Net spin moment per atom, volume per atom and lattice parameter c in a set of crystals of the WC type

The table below lists net spin moment per atom, volume per atom and lattice parameter c for 8 crystals of the WC type, all calculated with PBE in CP2K.

```
crystal  net moment per atom (μB)  volume per atom (Å³)  c (Å)
TiAl                         0.00                  16.7  4.654
AuIr                         0.23                  16.1  4.775
CoMo                         0.32                  13.4  4.240
VC                           0.33                   9.4  2.675
AlCo                         0.37                  12.3  3.811
TaCo                         0.47                  14.6  4.153
CoPd                         1.14                  13.5  4.275
FeCo                         2.09                  11.4  4.232
```

Of all entries, AuIr shows the largest lattice parameter c, 4.775 Å, and VC the smallest, 2.675 Å. There is a tendency for lattice parameter c and volume per atom to rise together: where the lattice parameter c is larger, the volume per atom is usually larger too. CoMo goes against this: its lattice parameter c is larger than that of TaCo (4.240 Å against 4.153 Å), yet its volume per atom is smaller, 13.4 Å³ against 14.6 Å³. The lattice parameter c of TaCo (4.153 Å) is close to that of FeCo (4.232 Å). Their volume per atom, however, is 14.6 Å³ and 11.4 Å³ respectively.